For this screening we calculated the substitution energy, change in volume per atom and distance to the site's neighbours of 10 phosphorus-doped crystals using MACE-MPA-0 as implemented in MACE, and the results are collected in the table.

```
crystal	crystal structure	defect	substitution energy (eV)	change in volume (%)	mean distance to neighbours (Å)
CoS2	Pa-3	P-doped, cell of 24 atoms	-0.5	0.18	2.2407
Si3Ge2	R-3m	P-doped, cell of 30 atoms	-0.2	-1.21	2.3896
Ti5Se4	I4/m	P-doped, cell of 27 atoms	0.2	-0.56	2.5053
Ta4C3	R3m	P-doped, cell of 28 atoms	1.5	2.51	2.3474
MgHgTeSe	R3m	P-doped, cell of 28 atoms	1.5	-0.77	2.4933
Zr3CN	R3c	P-doped, cell of 30 atoms	1.6	2.77	2.4857
Cu7AgO4	P2/m	P-doped, cell of 24 atoms	2.0	4.00	2.1772
SrHfCO	R3m	P-doped, cell of 28 atoms	4.8	5.03	2.6620
Ca2SnO4	Pbam	P-doped, cell of 28 atoms	5.7	5.18	2.5894
GeO2	P4_2/mnm	P-doped, cell of 24 atoms	7.2	9.23	2.1852
```

P-doped SrHfCO stands out with the largest distance to the site's neighbours in the table (2.6620 Å), and P-doped Cu7AgO4 has the smallest distance to the site's neighbours (2.1772 Å). In this table, the distance to the site's neighbours and the substitution energy show no clear relation to each other. Close in distance to the site's neighbours (2.1772 Å and 2.1852 Å), P-doped Cu7AgO4 and P-doped GeO2 still end up well apart in substitution energy (2.0 eV and 7.2 eV).

We consider neutral defects only, with energies given for atoms exchanged with the pure elements.